# Calculated density of states near the Fermi level and defect formation energy for a set of point defects in crystals that contain silicon

Listed below are 11 point defects in crystals that contain silicon together with their density of states near the Fermi level and defect formation energy. These quantities were computed with PBE, and the calculations were run in VASP 6.6.1.

| crystal | crystal structure | defect | DOS within 0.4 eV of the Fermi level (states/eV per atom) | defect formation energy (eV) |
|---|---|---|---|---|
| Ta2Si | I4/mcm | Si-on-Ta antisite, cell of 24 atoms | 0.582 | 1.24 |
| ZrTiSi2 | Pmn2_1 | Si vacancy (next to 2 Si, 3 Ti and 4 Zr), cell of 31 atoms | 0.521 | 2.76 |
| NiPtSi | P3m1 | Si vacancy (next to 3 Ni and 4 Pt), cell of 23 atoms | 0.449 | 2.39 |
| Hf2Si2PI | P4mm | Hf vacancy (next to 4 P and 4 Si), cell of 23 atoms | 0.409 | 5.11 |
| NiSi | Pnma | Si-on-Ni antisite, cell of 32 atoms | 0.349 | 3.73 |
| PdPt3Si2 | C222 | Pt vacancy (site 3 of 3), cell of 23 atoms | 0.347 | 1.94 |
| CoPtSiGe | Pm | Ge-on-Si antisite (site 1 of 2), cell of 32 atoms | 0.326 | 0.42 |
| Pt2Si3 | P6_3/mmc | Si-on-Pt antisite, cell of 30 atoms | 0.303 | 2.88 |
| Si5Ge2C | Pm | C vacancy, cell of 31 atoms | 0.170 | −1.26 |
| W2MoSi6 | Fmmm | W vacancy, cell of 26 atoms | 0.167 | 3.29 |
| Si4Ge3Sn | P3m1 | Si vacancy (next to 4 Si), cell of 31 atoms | 0.152 | 2.95 |

The values of the density of states near the Fermi level span the interval between 0.152 states/eV per atom, found for the Si vacancy in Si4Ge3Sn, and 0.582 states/eV per atom, found for the Si-on-Ta antisite in Ta2Si. Within this table, the density of states near the Fermi level and the defect formation energy show no clear relation to each other. The crystals the C vacancy in Si5Ge2C and the W vacancy in W2MoSi6 are almost equal in density of states near the Fermi level (0.170 states/eV per atom and 0.167 states/eV per atom) but distinctly different in defect formation energy (−1.26 eV and 3.29 eV). A comparison of averages gives a mean density of states near the Fermi level of 0.216 states/eV per atom for the 3 crystals that contain germanium, against 0.391 states/eV per atom for all other entries. Only neutral defects are considered, and the energies assume that atoms are exchanged with the pure elements.